On the electron affinity and band gap of films that contain phosphorus

We calculated the electron affinity and band gap of 10 films that contain phosphorus with HSE06@PBE, running GPAW, and the values are set out in the table below. The calculations started from structures that had already been relaxed with LDA.

| crystal | crystal structure | film | electron affinity (eV) | band gap (eV) |
|---|---|---|---|---|
| GaP(0001) | R-3m | 6.3 Å | 2.741 | 2.21 |
| GaPO4(110) | C222_1 | 4.8 Å | 3.240 | 6.43 |
| Al2In2As3P(010) | Cm | 4.1 Å | 3.406 | 2.44 |
| Al2AsP(11-20) | P3m1 | 9.8 Å | 3.613 | 2.37 |
| In3AsP2(100) | Imm2 | 8.3 Å | 3.627 | 1.84 |
| Ga3AsP2(11-20) | P3m1 | 7.7 Å | 3.876 | 1.71 |
| B3PN2(100) | Imm2 | 6.9 Å | 3.881 | 2.58 |
| Al3As2P(100) | I-4m2 | 9.9 Å | 4.382 | 1.46 |
| Al2GaP3(11-20) | P3m1 | 9.6 Å | 4.395 | 1.67 |
| GaIn2P3(100) | Imm2 | 6.0 Å | 4.502 | 1.14 |

Among the crystals of the table, GaIn2P3(100) had the largest electron affinity, at 4.502 eV, and GaP(0001) the smallest, at 2.741 eV. Where the band gap was larger, the electron affinity was mostly smaller. One exception was B3PN2(100): its band gap was larger than that of GaP(0001) (2.58 eV against 2.21 eV), yet its electron affinity, 3.881 eV, was larger than the 2.741 eV of GaP(0001).